For 9 crystals that contain calcium I calculated the density, formation energy and mean nearest-neighbour distance with PET-MAD-S 1.6+D3(BJ), using UPET. The results are in the table below. Mean atomic masses are not from the calculations but from the formulas.

```
crystal	mean atomic mass (u)	density (g/cm³)	formation energy (eV/atom)	mean nearest-neighbour distance (Å)
Ca2MgCdF8 (Pmm2)	31	4.139	-3.697	2.223
CaF2 (rutile)	26	2.740	-4.208	2.244
CaF2 (Pnma)	26	3.558	-4.281	2.305
Ba3CaH8 (Pm-3m)	38	3.467	-0.619	2.525
SrCa2PN (P4/mmm)	43	3.216	-1.187	2.570
CaHfS3 (R32)	63	4.530	-2.089	2.582
CaZnAsI (P3m1)	77	4.082	-0.893	2.681
Ca3Se2S (P-6m2)	52	3.454	-2.356	2.910
Ca2AgSb (Heusler)	77	4.935	-0.761	3.235
```

Where the mean atomic mass is higher, the formation energy is usually higher too. One case against the trend: for CaHfS3 the mean atomic mass is 63 u and the formation energy is -2.089 eV/atom, for Ba3CaH8 the mean atomic mass is 38 u and the formation energy is -0.619 eV/atom. The higher mean atomic mass here comes with the lower formation energy. The highest formation energy in the table belongs to Ba3CaH8 (-0.619 eV/atom), the lowest to CaF2 (Pnma) (-4.281 eV/atom). Calculations of this kind don't show whether all of these crystals can be made. Some of them exist only on paper.